Results for calcium-doped crystals: substitution energy, change in volume per atom, maximum gap near the Fermi level and distance to the site's neighbours

r2SCAN calculations in the unnamed plane-wave code give the substitution energy, change in volume per atom, maximum gap near the Fermi level and distance to the site's neighbours shown below for 10 calcium-doped crystals.

| crystal | crystal structure | defect | substitution energy (eV) | change in volume (%) | max. gap near the Fermi level (eV) | mean distance to neighbours (Å) |
|---|---|---|---|---|---|---|
| SrCl2 | fluorite | Ca-doped, cell of 48 atoms | 0.548 | −0.747 | 5.9 | 2.9502 |
| SnS | Pnma | Ca-doped, cell of 32 atoms | −3.272 | −1.026 | 1.2 | 2.7969 |
| MgSnAsP | I2_12_12_1 | Ca-doped, cell of 40 atoms | −0.399 | 1.506 | 1.4 | 2.7942 |
| CdS | zinc blende | Ca-doped, cell of 32 atoms | −2.553 | 1.278 | 1.7 | 2.6872 |
| ZnS | wurtzite | Ca-doped, cell of 36 atoms | −1.737 | 2.722 | 2.7 | 2.6279 |
| BaSb2O6 | P-31m | Ca-doped, cell of 54 atoms | 0.719 | −2.231 | 3.7 | 2.5812 |
| SrSiO3 | cubic perovskite | Ca-doped, cell of 40 atoms | −0.367 | −0.857 | 3.9 | 2.5518 |
| BaO | NiAs type | Ca-doped, cell of 36 atoms | −0.075 | −1.760 | 2.9 | 2.5444 |
| LiC | Immm | Ca-doped, −1% biaxial strain in the (001) plane, cell of 64 atoms | 1.040 | 1.875 | 3.4 | 2.5309 |
| SrLu2O4 | Cmcm | Ca-doped, cell of 28 atoms | −0.145 | −1.288 | 3.5 | 2.4981 |

The maximum gap near the Fermi level spans from 1.2 eV for Ca-doped SnS to 5.9 eV for Ca-doped SrCl2. Crystals whose maximum gap near the Fermi level is larger tend to have a higher substitution energy as well. One case against the tendency is Ca-doped SrSiO3 versus Ca-doped LiC: maximum gap near the Fermi level 3.9 eV against 3.4 eV, but substitution energy −0.367 eV against 1.040 eV, so the substitution energy of Ca-doped SrSiO3 is lower. Averaged over the 3 crystals that contain strontium, the maximum gap near the Fermi level is 4.4 eV. For the rest it is 2.4 eV. All defects are neutral. Their energies refer to atoms exchanged with the pure elements.